**Maximum atomic spin moment, gap between filled and empty levels and distance to the site's neighbours for a set of iridium-doped crystals**

The maximum atomic spin moment, gap between filled and empty levels and distance to the site's neighbours given here for 12 iridium-doped crystals came from HSE06 calculations run in the unnamed code.

```
crystal     crystal structure                      defect  max. spin moment of an atom (μB)  gap between filled and empty levels (eV)  mean distance to neighbours (Å)
SnS                      Pnma  Ir-doped, cell of 32 atoms                             0.498                                     0.926                           2.3836
ZnTe              zinc blende  Ir-doped, cell of 32 atoms                             1.566                                     1.112                           2.6312
CdS               zinc blende  Ir-doped, cell of 32 atoms                             1.714                                     1.256                           2.3916
MoO3                   P2_1/c  Ir-doped, cell of 32 atoms                             0.992                                     1.427                           1.8546
ZnS                    P6_3mc  Ir-doped, cell of 48 atoms                             1.657                                     1.542                           2.3724
TaNO                     C2/m  Ir-doped, cell of 36 atoms                             0.767                                     1.674                           1.9954
Si3N4                  P6_3/m  Ir-doped, cell of 42 atoms                             0.402                                     1.743                           1.9592
SnO2                 P4_2/mnm  Ir-doped, cell of 24 atoms                             0.603                                     1.750                           2.0061
SiO2                   rutile  Ir-doped, cell of 48 atoms                             0.556                                     1.788                           1.9305
ZrO2                 P4_2/nmc  Ir-doped, cell of 48 atoms                             0.591                                     2.258                           1.9873
HfO2                 P4_2/nmc  Ir-doped, cell of 24 atoms                             0.600                                     2.312                           1.9953
BaNi2As2O8                R-3  Ir-doped, cell of 52 atoms                             1.756                                     2.498                           1.8413
```

In most pairs of crystals, the one with the larger distance to the site's neighbours had the smaller gap between filled and empty levels. Not every pair followed it. Ir-doped SnO2 had a larger distance to the site's neighbours than Ir-doped MoO3 (2.0061 Å against 1.8546 Å), but a gap between filled and empty levels of 1.750 eV, which was larger than the 1.427 eV of Ir-doped MoO3.

Likewise, Ir-doped HfO2 had a larger distance to the site's neighbours than Ir-doped Si3N4, 1.9953 Å compared with 1.9592 Å. Its gap between filled and empty levels, at 2.312 eV, was nevertheless larger than the 1.743 eV recorded for Ir-doped Si3N4. The distance to the site's neighbours ranged from 1.8413 Å for Ir-doped BaNi2As2O8 to 2.6312 Å for Ir-doped ZnTe. Ir-doped MoO3 and Ir-doped BaNi2As2O8 showed that a similar distance to the site's neighbours (1.8546 Å against 1.8413 Å) need not mean a similar gap between filled and empty levels: they had 1.427 eV and 2.498 eV. The mean distance to the site's neighbours was 1.9444 Å for the 7 crystals that contain oxygen and 2.3476 Å for the rest.